Calculated band gap and volume per atom for crystals of space group Fd-3m that contain oxygen

The table lists the band gap and volume per atom of 10 crystals of space group Fd-3m that contain oxygen. All values were calculated with r2SCAN in VASP 6.6.1.

| crystal | band gap (eV) | volume per atom (Å³) |
|---|---|---|
| CsGaO2 | 3.74 | 18.75 |
| CsOs2O6 | 0.00 | 14.70 |
| CsAlO2 | 5.35 | 16.77 |
| KAlO2 | 3.72 | 15.88 |
| MoO2 | 0.00 | 11.51 |
| Ge2Bi2O7 | 2.86 | 11.96 |
| Ru2Bi2O7 | 0.00 | 12.40 |
| HfO2 | 5.16 | 29.77 |
| Y2Ru2O7 | 0.00 | 11.93 |
| In2Os2O7 | 0.00 | 11.59 |

As a rule, the volume per atom is larger where the band gap is larger. The rule is not strict. Not every pair fits. For Ge2Bi2O7 the band gap is 2.86 eV and the volume per atom is 11.96 Å³. For CsOs2O6 they are 0.00 eV and 14.70 Å³. The volume per atom of Ge2Bi2O7 is smaller, although its band gap is larger.